# Crystals of four elements, calculated density, effective electron mass and volume per atom

We calculated the density, effective electron mass and volume per atom of 9 crystals of four elements with PBE, using SIESTA 5.4.2. The results are collected in the table.

| crystal | structure | density (g/cm³) | electron mass (mₑ) | volume per atom (Å³) |
|---|---|---|---|---|
| CaSc2CO2 | I4/mmm | 3.16 | 0.271 | 15.246 |
| Cs2Sr2Br3Cl3 | P-4m2 | 3.24 | 0.377 | 40.303 |
| Cs2NaTaS4 | Fddd | 3.38 | 1.407 | 36.679 |
| CsYSO | Pmm2 | 3.68 | 0.456 | 30.442 |
| MgZnAl4Se8 | F-43m | 4.33 | 0.110 | 22.739 |
| LaYAl2O6 | P4/mmm | 5.84 | 0.510 | 10.740 |
| Hf3Si2GeN8 | Pm | 6.50 | 0.431 | 14.169 |
| HfSiGe4N8 | R3m | 6.71 | 0.186 | 10.772 |
| Ba2ScTaO6 | Amm2 | 6.87 | 0.731 | 14.422 |

The volume per atom was largest for Cs2Sr2Br3Cl3 (40.303 Å³) and smallest for LaYAl2O6 (10.740 Å³). The density and the volume per atom mostly moved in opposite directions: where the density was higher, the volume per atom was usually smaller. Ba2ScTaO6 and LaYAl2O6 went against the tendency. The density was higher for Ba2ScTaO6 (6.87 g/cm³) than for LaYAl2O6 (5.84 g/cm³), while the volume per atom of Ba2ScTaO6 (14.422 Å³) was larger than that of LaYAl2O6 (10.740 Å³). Ba2ScTaO6 came out denser than LaYAl2O6 despite taking more volume per atom. The reason was its higher mean atomic mass, 59.7 u compared with 37.8 u. Cs2NaTaS4 and CaSc2CO2 also went against the trend: Cs2NaTaS4 had the higher density (3.38 g/cm³ against 3.16 g/cm³), yet its volume per atom was larger than that of CaSc2CO2 (36.679 Å³ against 15.246 Å³). Cs2NaTaS4 was denser than CaSc2CO2 even though its atoms took up more room. Its atoms were heavier, with a mean mass of 74.8 u against 29.0 u, and that accounted for the difference. We split the table into the 3 crystals that contain caesium and the rest. Their mean volumes per atom were 35.808 Å³ and 14.681 Å³.